**A table of electron affinity and minimum direct gap for films that contain bismuth**

We used GPAW with LDA to calculate the electron affinity and minimum direct gap of 10 films that contain bismuth, and the table summarizes what came out.

```
crystal,crystal structure,film,electron affinity (eV),minimum direct gap (eV)
NaBiF4(11-20),R-3m,4.0 Å,2.46,4.501
In5Bi2Sb3(110),–,"11 Å, Bi at the surface",3.97,0.448
Bi2TeO2(100),I4/mmm,7.9 Å,3.96,1.092
AlGaBiAs(11-20),R3m,12.6 Å,4.33,0.304
BiSb3Te4S2(010),Cm,8.3 Å,4.30,0.917
BiSb(11-20),R3m,6.6 Å,4.55,0.262
GaInBiAs(11-20),P3m1,6.5 Å,4.53,0.813
Al2BiAs(11-20),R3m,4.2 Å,3.81,1.661
BiSeI(010),Pnma,8.4 Å,4.42,1.684
Ga2BiAs(11-20),R3m,4.2 Å,3.94,1.333
```

Across the table, the minimum direct gap ranges from 0.262 eV for BiSb(11-20) to 4.501 eV for NaBiF4(11-20). The minimum direct gap tends to run against the electron affinity, being smaller for most crystals whose electron affinity is larger. BiSeI(010) and In5Bi2Sb3(110) run against this tendency. Although the electron affinity of BiSeI(010) is larger, 4.42 eV as against 3.97 eV, its minimum direct gap (1.684 eV) is larger than that of In5Bi2Sb3(110) (0.448 eV). The 3 crystals that contain antimony have a mean minimum direct gap of 0.542 eV, compared with 1.627 eV for the others.